## Calculated Debye temperature, Poisson's ratio and density for crystals of space group P4/mmm that contain ruthenium

Below are Debye temperature, Poisson's ratio and density of 13 crystals of space group P4/mmm that contain ruthenium. They come from PET-MAD-S 1.6 calculations run in UPET 0.3.1.

```json
[
  {"crystal": "TaNbRu2", "elastic Debye temperature (K)": 267.0, "Poisson's ratio": 0.3825, "density (g/cm³)": 12.418},
  {"crystal": "TaVRu2", "elastic Debye temperature (K)": 307.9, "Poisson's ratio": 0.3597, "density (g/cm³)": 12.312},
  {"crystal": "TiAgRu2", "elastic Debye temperature (K)": 317.4, "Poisson's ratio": 0.3526, "density (g/cm³)": 9.880},
  {"crystal": "TaNbRu6", "elastic Debye temperature (K)": 358.3, "Poisson's ratio": 0.3405, "density (g/cm³)": 12.553},
  {"crystal": "Ti2RuMo", "elastic Debye temperature (K)": 387.1, "Poisson's ratio": 0.3255, "density (g/cm³)": 7.990},
  {"crystal": "LaCd2Ru2B", "elastic Debye temperature (K)": 317.6, "Poisson's ratio": 0.3116, "density (g/cm³)": 8.776},
  {"crystal": "Nb2RuMo", "elastic Debye temperature (K)": 377.7, "Poisson's ratio": 0.3029, "density (g/cm³)": 9.727},
  {"crystal": "Ti3Ru2W", "elastic Debye temperature (K)": 383.2, "Poisson's ratio": 0.2992, "density (g/cm³)": 9.767},
  {"crystal": "TiInRu2", "elastic Debye temperature (K)": 391.2, "Poisson's ratio": 0.2897, "density (g/cm³)": 9.754},
  {"crystal": "NbIrRu2", "elastic Debye temperature (K)": 414.6, "Poisson's ratio": 0.2820, "density (g/cm³)": 13.826},
  {"crystal": "In2Ru", "elastic Debye temperature (K)": 308.5, "Poisson's ratio": 0.2776, "density (g/cm³)": 8.595},
  {"crystal": "TaAlRu2", "elastic Debye temperature (K)": 433.5, "Poisson's ratio": 0.2552, "density (g/cm³)": 11.624},
  {"crystal": "Ga2Ru", "elastic Debye temperature (K)": 391.8, "Poisson's ratio": 0.2475, "density (g/cm³)": 7.929}
]
```

The highest Poisson's ratio belongs to TaNbRu2. The lowest belongs to Ga2Ru. Crystals with a higher Poisson's ratio mostly have a lower Debye temperature.

One exception involves Ti2RuMo and In2Ru. Of the two, Ti2RuMo has the higher Poisson's ratio, 0.3255 to 0.2776. Its Debye temperature, at 387.1 K, is higher than the 308.5 K of In2Ru. For the 4 crystals that contain tantalum, the mean Poisson's ratio is 0.3345. For the rest it is 0.2987. The Poisson's ratio hardly separates NbIrRu2 (0.2820) from In2Ru (0.2776). The Debye temperature does, at 414.6 K and 308.5 K.